## Table of sheets that contain silicon with their electron affinity, ionisation energy and band gap

Each row of the table belongs to one of 9 sheets that contain silicon and shows its electron affinity, ionisation energy and band gap, as Quantum ESPRESSO calculates them with PBE.

```
crystal       electron affinity (eV)  ionisation energy (eV)  band gap (eV)
CrSiTe3                         4.43                   4.991           0.56
CrSiTeS2                        4.53                   5.488           0.95
CrSiS3                          4.88                   5.872           1.00
SiPS3                           4.01                   5.474           1.47
Si4Sn2As3P3                     3.90                   5.503           1.60
Zn3Si2GeCl18                    5.20                   7.605           2.40
Zn3SiGe2Cl18                    5.21                   7.653           2.44
CdSiCl6                         3.85                   7.597           3.74
ZnSiCl6                         3.79                   7.593           3.80
```

Crystals with a higher ionisation energy mostly have a larger band gap as well. Compare Zn3Si2GeCl18 with ZnSiCl6: the ionisation energy is 7.605 eV for Zn3Si2GeCl18 and 7.593 eV for ZnSiCl6, while the band gap is 2.40 eV and 3.80 eV. So the crystal with the higher ionisation energy here has the smaller band gap. Of all entries, Zn3SiGe2Cl18 has the highest ionisation energy, at 7.653 eV, and CrSiTe3 the lowest ionisation energy, at 4.991 eV.